### Formation energy and volume per atom calculated for crystals of space group Cm that contain tin

This table records the calculated formation energy and volume per atom for 9 crystals of space group Cm that contain tin. All calculations were done with PBEsol in GPAW.

```
crystal     formation energy (eV/atom)  volume per atom (Å³)
Sn4TeSe2S5                       -0.36                 24.99
Si4Ge5Sn                          0.04                 22.70
Si14GeSn                          0.05                 21.02
TiSn3Se2S6                       -0.59                 23.05
HfSn3Se2S6                       -0.66                 23.78
ZrSn3Se2S6                       -0.65                 23.89
Si5SnC6                          -0.01                 11.23
GeSn3C2                           0.71                 19.43
SiSn3C2                           0.56                 18.56
```

A larger volume per atom tended to go with a lower formation energy in this set. Sn4TeSe2S5 did not follow this tendency. Its volume per atom was larger than that of HfSn3Se2S6 (24.99 Å³ against 23.78 Å³), yet its formation energy was higher, at -0.36 eV/atom against -0.66 eV/atom.

In this set, the volume per atom was largest for Sn4TeSe2S5, with 24.99 Å³, and smallest for Si5SnC6, with 11.23 Å³. Along TiSn3Se2S6 23.05 Å³, ZrSn3Se2S6 23.89 Å³, HfSn3Se2S6 23.78 Å³, where only one element changed, going down its group, the volume per atom showed no steady rise or fall. Averaged over the 3 crystals that contain carbon, the volume per atom was 16.41 Å³. For the other crystals, the mean was 23.24 Å³.